The densities of states near the Fermi level of crystals that contain palladium

For 8 crystals that contain palladium, the following table gives the densities of states near the Fermi level as calculated with PBE in FLEUR. We use crystal structures that were relaxed beforehand with PBEsol. The formula fixes the mean atomic mass, so this column does not depend on the calculations.

| crystal | structure | DOS within 0.2 eV of the Fermi level (states/eV per atom) | mean atomic mass (u) |
|---|---|---|---|
| MnCoCu5Pd | Pmm2 | 0.62 | 67 |
| TiPd4Ge | P-6m2 | 0.73 | 91 |
| TiPdSi2 | Pmn2_1 | 0.42 | 53 |
| TiPdSi2 | P2_1/m | 0.33 | 53 |
| CdAuPd6 | P4/mmm | 1.03 | 118 |
| AlPd | P2_13 | 0.25 | 67 |
| NiPdB2 | Pmn2_1 | 0.38 | 47 |
| Co2PdSi6 | P-3m1 | 0.25 | 44 |

For the crystals that contain silicon, 3 in number, the mean density of states near the Fermi level is 0.33 states/eV per atom, while the remaining crystals average 0.60 states/eV per atom. The mean atomic mass and the density of states near the Fermi level largely go together: a higher mean atomic mass usually comes with a higher density of states near the Fermi level. Compared with NiPdB2, AlPd has a higher mean atomic mass, 67 u against 47 u, but a density of states near the Fermi level that is lower, 0.25 states/eV per atom against 0.38 states/eV per atom.